## Elastic constant C12 and density of crystals that contain carbon

Here we give the elastic constant C12 and density of 13 crystals that contain carbon. The values come from PBE calculations in GPAW. PBE usually gives volumes slightly larger than measured ones. So its densities are usually slightly too low.

| crystal | C12 (GPa) | density (g/cm³) |
|---|---|---|
| NbVC (P3m1) | 133 | 6.8 |
| TiVC2 (P4/mmm) | 170 | 5.3 |
| Ta3NbC4 (P4/mmm) | 243 | 12.7 |
| WC (rock salt) | 179 | 15.5 |
| Ti4GeC3 (P-43m) | 115 | 4.0 |
| TaSiC2 (P6_3mc) | 112 | 7.8 |
| Si3GeC4 (P3m1) | 102 | 3.9 |
| Fe3SnC (Pm-3m) | 119 | 8.7 |
| VMoC2 (P4/mmm) | 232 | 7.3 |
| SrC2 (I4/mmm) | 27 | 3.2 |
| TiC (rock salt) | 122 | 4.9 |
| HfMoC (P3m1) | 138 | 11.1 |
| Ta4GeC3 (P-43m) | 134 | 10.5 |

As a rule, the density is higher where the elastic constant C12 is higher. The rule does not always hold. Fe3SnC and TiVC2 are a counterexample. With 170 GPa against 119 GPa, TiVC2 has the higher elastic constant C12. But its density is lower: 5.3 g/cm³, against 8.7 g/cm³ for Fe3SnC. The mean elastic constant C12 is 178 GPa for the 3 crystals that contain vanadium, and 129 GPa for the rest. The elastic constant C12 ranges from 27 GPa for SrC2 to 243 GPa for Ta3NbC4.